# Crystals of space group P6_3/m: formation energy, volume per atom and band gap

Using PBE+D3(BJ) as implemented in VASP 6.6.1, the formation energy, volume per atom and band gap were calculated for 7 crystals of space group P6_3/m. The results are shown below. Unlike the other columns, the mean atomic mass comes straight from the formula and not from the calculations.

| crystal | mean atomic mass (u) | formation energy (eV/atom) | volume per atom (Å³) | band gap (eV) |
|---|---|---|---|---|
| La2Si3O9 | 36 | −3.17 | 14.52 | 4.5 |
| Si3Bi2O9 | 46 | −2.32 | 13.86 | 3.5 |
| Si3Sb2O9 | 34 | −2.32 | 13.62 | 4.1 |
| Si3As2O9 | 27 | −2.22 | 13.49 | 4.8 |
| Si3N4 | 20 | −1.22 | 10.44 | 4.3 |
| Sr3GaN3 | 54 | −0.75 | 18.98 | 0.6 |
| Ge3N4 | 39 | −0.07 | 12.82 | 1.8 |

If we order the crystals by mean atomic mass, the volume per atom mostly increases along the list as well. Check Ge3N4 and Si3Sb2O9 for yourself. Ge3N4 has the higher mean atomic mass (39 u, against 34 u for Si3Sb2O9), yet its volume per atom (12.82 Å³) is smaller than that of Si3Sb2O9 (13.62 Å³). In the series Si3As2O9 13.49 Å³, Si3Sb2O9 13.62 Å³, Si3Bi2O9 13.86 Å³, only one element changes, and the volume per atom increases every time it is replaced by the next heavier one.